The following values of lattice parameters a were obtained from RPBE calculations in GPAW for 11 crystals with the rock-salt structure. Unlike the other columns, the mean atomic mass is not calculated but taken from the formula.

```json
[
  {"crystal": "MgO", "mean atomic mass (u)": 20.2, "a (Å)": 4.30},
  {"crystal": "CaO", "mean atomic mass (u)": 28.0, "a (Å)": 4.89},
  {"crystal": "TiC", "mean atomic mass (u)": 29.9, "a (Å)": 4.36},
  {"crystal": "AlCl", "mean atomic mass (u)": 31.2, "a (Å)": 6.23},
  {"crystal": "CoO", "mean atomic mass (u)": 37.5, "a (Å)": 4.30},
  {"crystal": "SrO", "mean atomic mass (u)": 51.8, "a (Å)": 5.27},
  {"crystal": "BaS", "mean atomic mass (u)": 84.7, "a (Å)": 6.52},
  {"crystal": "TiTe", "mean atomic mass (u)": 87.7, "a (Å)": 5.70},
  {"crystal": "InPd", "mean atomic mass (u)": 110.6, "a (Å)": 5.55},
  {"crystal": "InTe", "mean atomic mass (u)": 121.2, "a (Å)": 6.36},
  {"crystal": "SnTe", "mean atomic mass (u)": 123.2, "a (Å)": 6.47}
]
```

In most cases, the crystals with a higher mean atomic mass are also those with a larger lattice parameter a. The tendency does not hold for every pair. For CoO, the mean atomic mass is higher than for CaO (37.5 u and 28.0 u), but the lattice parameter a is smaller (4.30 Å and 4.89 Å). For MgO 4.30 Å, CaO 4.89 Å, SrO 5.27 Å, where one element is replaced by the next one down its group, the lattice parameter a increases at each step.